Calculations with rVV10 in the unnamed code gave the density, volume per atom and band gap of 19 crystals that contain bismuth. The table shows the results. The mean atomic mass comes from the chemical formula, not from the calculations.

| crystal | density (g/cm³) | mean atomic mass (u) | volume per atom (Å³) | band gap (eV) |
|---|---|---|---|---|
| Bi8Te9 (R-3m) | 7.604 | 166 | 36.23 | 0.000 |
| Bi2Te3 (R3m) | 7.260 | 160 | 36.63 | 0.175 |
| GeBi2Te4 (R3m) | 6.956 | 143 | 34.13 | 0.352 |
| Bi2TeSe2 (R3m) | 7.327 | 141 | 31.89 | 0.200 |
| Bi2TeSeS (R3m) | 7.078 | 131 | 30.81 | 0.693 |
| In3GeBiTe7 (P3m1) | 6.453 | 127 | 32.58 | 0.000 |
| Ga2BiI (P3m1) | 5.365 | 119 | 36.78 | 0.000 |
| AuBiPCl (R3m) | 7.310 | 118 | 26.83 | 0.000 |
| Au2Bi2PNCl2 (R3m) | 7.733 | 116 | 24.90 | 0.000 |
| Bi2Sb2Te3S3 (Pm) | 6.165 | 114 | 30.72 | 0.000 |
| AuBiNCl (R3m) | 8.589 | 114 | 22.01 | 0.000 |
| InBiI2Br4 (P1) | 5.147 | 112 | 36.18 | 1.811 |
| BiBrO (Pnma) | 7.454 | 102 | 22.64 | 2.560 |
| Ga3BiTe2Se4 (Cm) | 5.693 | 99 | 28.85 | 0.000 |
| BiS2 (C2/m) | 6.047 | 91 | 25.00 | 0.970 |
| GeBiSb3S7 (P3m1) | 4.861 | 73 | 24.81 | 0.431 |
| Ba2NbBiO6 (Pmm2) | 6.206 | 67 | 18.00 | 1.437 |
| Sr2TaBiO6 (Pmm2) | 6.418 | 66 | 17.11 | 1.684 |
| Ca2TaBiO6 (Pmm2) | 5.604 | 57 | 16.77 | 1.408 |

The volume per atom ranges from 16.77 Å³ for Ca2TaBiO6 to 36.78 Å³ for Ga2BiI. The volume per atom and the mean atomic mass tend to rise together. A larger volume per atom usually goes with a higher mean atomic mass. Ga2BiI and GeBi2Te4 go against this trend. Ga2BiI has the larger volume per atom of the two, 36.78 Å³ against 34.13 Å³. Yet its mean atomic mass is lower: 119 u against 143 u. Compare Bi8Te9 and InBiI2Br4. Their volume per atom is almost equal, at 36.23 Å³ and 36.18 Å³. Their mean atomic mass differs, at 166 u and 112 u.